Here we list formation energy, density and mean nearest-neighbour distance for 9 crystals that contain germanium. The calculations used PBE and were run in VASP.

```
crystal,formation energy (eV/atom),density (g/cm³),mean nearest-neighbour distance (Å)
SiGe (P-6m2),0.0403,3.815,2.40
Ge3Sn (P-4m2),0.0403,5.195,2.57
Si3Ge2Sn3C4 (P3m1),0.4446,5.236,2.15
GeSn2Pb (P3m1),0.1592,6.159,2.77
YNi2Ge2 (I4/mmm),-0.6989,7.166,2.52
LaNi2Ge2 (I4/mmm),-0.6942,7.561,2.57
SiGePb2O8 (Pmmm),-1.3095,7.627,1.92
SiGePb2C4 (P3m1),0.9510,7.856,2.03
Pd2Ge (P6_3/mmc),-0.3886,10.301,2.61
```

Knowing the density of a crystal here does not help predict its formation energy. Among these crystals, the formation energy of SiGePb2C4 is highest, at 0.9510 eV/atom. The formation energy of SiGePb2O8 is lowest, at -1.3095 eV/atom. Some of these crystals exist only on paper. The calculations do not show which ones can be made.